This table reports calculated effective electron mass, minimum direct gap and density for 6 crystals of space group Pmn2_1. The calculations were made with LDA in SIESTA.

| crystal | electron mass (mₑ) | minimum direct gap (eV) | density (g/cm³) |
|---|---|---|---|
| MgHg2S3 | 0.08 | 0.389 | 6.06 |
| MgPb2S3 | 0.22 | 0.851 | 6.30 |
| MgCd2S3 | 0.17 | 1.623 | 4.07 |
| TaNbO5 | 0.48 | 2.478 | 6.21 |
| MgZn2S3 | 0.19 | 2.538 | 3.47 |
| HfTiO4 | 0.92 | 3.506 | 4.44 |

As a tendency, the effective electron mass and the minimum direct gap rise together: the crystals whose effective electron mass is larger are mostly those whose minimum direct gap is larger. The tendency does not hold for MgPb2S3 and MgCd2S3. The effective electron mass is 0.22 mₑ for MgPb2S3 and 0.17 mₑ for MgCd2S3, so it is larger for MgPb2S3, whereas the minimum direct gap of MgPb2S3 (0.851 eV) is smaller than that of MgCd2S3 (1.623 eV). Each step down the group in MgZn2S3 0.19 mₑ, MgCd2S3 0.17 mₑ, MgHg2S3 0.08 mₑ brings a decrease in effective electron mass.